Overview of crystals of two elements with calculated density and volume per atom

The table lists the density and volume per atom of 9 crystals of two elements, calculated with MACE-MPA-0 in MACE 0.3.16. The mean atomic mass column derives from the formula of each crystal, not from the calculations.

```
crystal     structure  density (g/cm³)  volume per atom (Å³)  mean atomic mass (u)
NbAu        CsCl type            13.00                 18.52                   145
W3Si         P4_2/nbc            16.09                 14.95                   145
VAl           WC type             4.43                 14.62                    39
RhTe2       CdI2 type             7.83                 25.32                   119
Rh8Mo          I4/mmm            11.81                 14.37                   102
Zn2Pt    antifluorite            10.21                 17.67                   109
Ta3Re7           P3m1            19.02                 16.12                   185
Ga2O3             R3m             5.88                 10.58                    37
CdAg2     cubic Laves             8.91                 20.38                   109
```

VAl marks the lower end of the density values with 4.43 g/cm³, and Ta3Re7 the upper end with 19.02 g/cm³. Where the density is higher, the mean atomic mass is mostly higher too. Rh8Mo departs from this tendency: its density is higher than that of RhTe2 (11.81 g/cm³ against 7.83 g/cm³), yet its mean atomic mass is lower (102 u against 119 u). RhTe2 is less dense than Rh8Mo even though its atoms are heavier on average. They occupy more space (25.32 Å³ per atom against 14.37 Å³), and that explains the result.